Calculated band gap, maximum zone-centre phonon frequency without LO shift and volume per atom for 6 crystals that contain calcium (PBE, VASP 6.6.1).

| crystal | structure | band gap (eV) | max. phonon at Γ, no LO shift (cm⁻¹) | volume per atom (Å³) |
|---|---|---|---|---|
| CaCdSn2 | P4/mmm | 0.0 | 188.4 | 26.224 |
| Ca2AgSi | Amm2 | 0.0 | 240.0 | 25.465 |
| CaLi2Si | P4/mmm | 0.0 | 410.1 | 20.870 |
| Ca2Li2AsP | Pmm2 | 0.3 | 463.2 | 20.864 |
| Ca2InAgO4 | P4/mmm | 1.3 | 783.0 | 17.479 |
| CaHI | P6_3/mmc | 2.7 | 819.0 | 22.667 |

There is a general tendency here for a higher maximum zone-centre phonon frequency without LO shift to go with a larger band gap.